For 10 crystals that contain yttrium, the mean nearest-neighbour distance and formation energy were calculated with LDA, using GPAW, and the results are collected in the table. Mean atomic masses were worked out from the formulas and do not depend on the method of calculation.

| crystal | mean nearest-neighbour distance (Å) | mean atomic mass (u) | formation energy (eV/atom) |
|---|---|---|---|
| LuYB4C4 (P4/m) | 1.725 | 36 | -0.489 |
| YTaGe2O8 (I-4) | 1.837 | 45 | -2.785 |
| LaYCo2O6 (R32) | 1.968 | 44 | -2.596 |
| LaYRu6B4 (P6/mmm) | 2.295 | 73 | -0.414 |
| YSi2 (P6/mmm) | 2.563 | 48 | -0.627 |
| Y4O (Pm-3m) | 2.606 | 74 | -1.283 |
| YNi3 (Cu3Au type) | 2.647 | 66 | -0.245 |
| Y3Al3Ni2Pd (P-6) | 2.650 | 63 | -0.736 |
| YNiSb (half-Heusler) | 2.685 | 90 | -1.000 |
| YInAg4 (F-43m) | 2.859 | 106 | -0.296 |

No crystal here exceeds YInAg4 in mean nearest-neighbour distance, which reaches 2.859 Å, and none falls below LuYB4C4, which comes to 1.725 Å. As a rule, where the mean nearest-neighbour distance is larger, the mean atomic mass is higher too. Compare Y3Al3Ni2Pd with LaYRu6B4: although Y3Al3Ni2Pd has the larger mean nearest-neighbour distance, 2.650 Å as opposed to 2.295 Å, its mean atomic mass (63 u) is lower than that of LaYRu6B4 (73 u). It should be kept in mind that some of these crystals exist only on paper, and calculations like these do not show whether they can be made.